The table below lists the Debye temperature, longitudinal speed of sound, Young's modulus and Poisson's ratio of 17 crystals of three elements, all calculated with PET-OMat-S in UPET 0.3.1.

```
crystal           structure  elastic Debye temperature (K)  longitudinal speed of sound (km/s)  Young's modulus (GPa)  Poisson's ratio
K6InAs3              P2_1/m                         129.41                                2.54                     12           0.3352
Mg6AgSb                Amm2                         202.80                                3.77                     28           0.3729
CuAg5Sn2               Pmm2                         145.14                                3.11                     34           0.4223
LiSbTe2               Fd-3m                         194.07                                3.22                     45           0.2738
GaIn3S6                  R3                         264.74                                4.70                     61           0.3581
MnPtAs         half-Heusler                         213.77                                3.89                     77           0.3871
AlIn4P5                 R3m                         318.08                                5.03                     85           0.2718
Cu2PbO3                Cmmm                         308.33                                4.45                    100           0.3326
Hf6Ga2Re              P-62m                         215.88                                3.61                    106           0.3450
Nb3Al7Ru2              Fmmm                         342.81                                5.91                    106           0.3849
ScTaIn2                Cmmm                         269.63                                4.16                    117           0.2980
Al2Co5Cu               P3m1                         479.55                                5.97                    202           0.2822
NdNiO3     cubic perovskite                         523.25                                6.21                    235           0.2602
VAlO3      cubic perovskite                         714.50                                8.51                    235           0.2963
ZnFeB8                 C2/m                         821.82                                8.76                    266           0.2582
Ta6CN2                P-31c                         401.09                                5.44                    330           0.3057
ZrSi5N8                R-3m                        1016.00                               10.59                    441           0.1926
```

Of the crystals in the table, ZrSi5N8 has the highest Young's modulus, 441 GPa, and K6InAs3 has the lowest, 12 GPa. Crystals with a higher Young's modulus mostly have a higher Debye temperature as well, although this is a tendency rather than a strict rule. The tendency does not hold for Hf6Ga2Re and AlIn4P5. The Young's modulus of Hf6Ga2Re is higher, 106 GPa against 85 GPa, but its Debye temperature, 215.88 K, is lower than that of AlIn4P5, 318.08 K.